**Results for crystals that contain iron: Fermi velocity and maximum atomic spin moment**

The values of Fermi velocity and maximum atomic spin moment shown here for 15 crystals that contain iron were obtained from calculations with LDA, run in FLEUR MaX-R8.1. Before these calculations, all structures were relaxed with PBE.

```
crystal    structure  mean Fermi velocity (×10⁵ m/s)  max. spin moment of an atom (μB)
FeSe       NiAs type                            1.16                             2.682
FeAg3     Cu3Au type                            1.77                             3.020
FeCo3           Pmm2                            1.89                             2.205
MnFe2Co         P2/m                            1.95                             2.172
FeSi       rock salt                            2.29                             1.092
MnFe3         P4/mmm                            2.31                             2.083
MnFe2Co        P-6m2                            2.46                             0.000
VFe        CsCl type                            2.51                             0.802
Fe2CoPt          R3m                            2.59                             2.729
FeCo2      CdI2 type                            2.65                             2.271
Fe2CoCu         Pmmm                            2.66                             2.456
AlFeNiAg       F-43m                            2.94                             2.696
ZrInFeAu        P4mm                            3.42                             1.415
FeBC           P-6m2                            3.54                             2.553
Fe2NiPt         Cmmm                            3.82                             2.670
```

Of all the entries, Fe2NiPt reaches the highest Fermi velocity and FeSe the lowest, with 3.82 ×10⁵ m/s and 1.16 ×10⁵ m/s respectively. In this table, Fermi velocity and maximum atomic spin moment show no clear relation to each other.